### Films with (11-20) faces compared by electron affinity, ionisation energy and band gap

Here we look at 10 films with (11-20) faces. For each one, the electron affinity, ionisation energy and band gap were computed with PBE, using Quantum ESPRESSO, and the results are collected in the table.

```
crystal,crystal structure,film,electron affinity (eV),ionisation energy (eV),band gap (eV)
GaInAsN(11-20),P3m1,7.6 Å,4.57,5.1,0.526
InCuO2(11-20),R-3m,5.0 Å,4.33,4.7,0.353
BiSb(11-20),R3m,11.2 Å,4.27,4.4,0.145
Al3GaPN3(11-20),P3m1,8.3 Å,3.92,4.6,0.651
ZnS(11-20),P6_3mc,5.8 Å,3.57,6.2,2.628
Al2PN(11-20),P3m1,3.5 Å,3.07,5.7,2.618
AlN(11-20),wurtzite,7.8 Å,2.96,5.6,2.687
AlBN2(11-20),–,"9 Å, N at the surface",2.57,5.0,2.479
Sc2Al3N5(11-20),–,"8 Å, Sc at the surface",1.77,3.7,1.929
La3LuO6(11-20),P3m1,3.9 Å,1.53,4.2,2.710
```

Of all the crystals listed, La3LuO6(11-20) has the largest band gap and BiSb(11-20) the smallest band gap, with 2.710 eV and 0.145 eV. In this table, electron affinity and band gap tend to pull against each other, with a larger electron affinity in most cases pairing with a smaller band gap. ZnS(11-20) and Sc2Al3N5(11-20) run against this tendency. ZnS(11-20) has the larger electron affinity of the two (3.57 eV and 1.77 eV), while its band gap is larger (2.628 eV and 1.929 eV). A second case worth looking at involves GaInAsN(11-20) and BiSb(11-20). Here GaInAsN(11-20) has the larger electron affinity, with 4.57 eV against 4.27 eV for BiSb(11-20). Its band gap, however, is larger, at 0.526 eV compared with 0.145 eV for BiSb(11-20).